# Table of crystals of two elements with their computed Fermi velocity, volume per atom and density of states near the Fermi level

Each row is one of 14 crystals of two elements, and the columns give the Fermi velocity, volume per atom and density of states near the Fermi level. The numbers are calculated, using r2SCAN+SOC as implemented in the unnamed code.

| crystal | structure | mean Fermi velocity (×10⁵ m/s) | volume per atom (Å³) | DOS within 0.2 eV of the Fermi level (states/eV per atom) |
|---|---|---|---|---|
| Cu3Si | I4/mmm | 9.45 | 11.6 | 0.2 |
| Ag3Pd | I4/mmm | 10.90 | 16.6 | 0.3 |
| InAg | C2/m | 12.42 | 21.1 | 0.3 |
| CuAu | P4/mmm | 10.68 | 14.4 | 0.3 |
| Cu3Pd | I4/mmm | 8.25 | 12.4 | 0.3 |
| ScCu3 | I4/mmm | 5.42 | 13.9 | 0.4 |
| VGa | Cmcm | 2.96 | 13.9 | 0.5 |
| NbRh3 | Cu3Au type | 5.45 | 14.5 | 0.5 |
| Hf2N | CdI2 type | 3.29 | 15.5 | 0.7 |
| NbRh | NiAs type | 4.41 | 17.8 | 0.7 |
| HfRh3 | Cu3Au type | 4.53 | 15.0 | 0.8 |
| TaRu3 | Cu3Au type | 4.99 | 14.5 | 1.1 |
| Pt3Ru | P4/mmm | 3.55 | 14.8 | 1.2 |
| Ti3In | P4/mmm | 2.45 | 18.1 | 1.3 |

Of all the crystals here, InAg has the highest Fermi velocity, at 12.42 ×10⁵ m/s, and Ti3In has the lowest, at 2.45 ×10⁵ m/s. If you sort by density of states near the Fermi level, the Fermi velocity tends to drop as you go along. It is a tendency, not a strict rule. One pair that breaks the pattern is TaRu3 and VGa. The density of states near the Fermi level of TaRu3 is 1.1 states/eV per atom and that of VGa is 0.5 states/eV per atom, yet the Fermi velocity of TaRu3, 4.99 ×10⁵ m/s, is higher than the 2.96 ×10⁵ m/s of VGa. There is a further exception when you compare InAg with Cu3Si. The density of states near the Fermi level of InAg is higher (0.3 states/eV per atom versus 0.2 states/eV per atom). Its Fermi velocity is nevertheless higher, 12.42 ×10⁵ m/s against 9.45 ×10⁵ m/s for Cu3Si. Averaged over the 4 crystals that contain copper, the Fermi velocity is 8.45 ×10⁵ m/s. Over the remaining crystals it is 5.50 ×10⁵ m/s.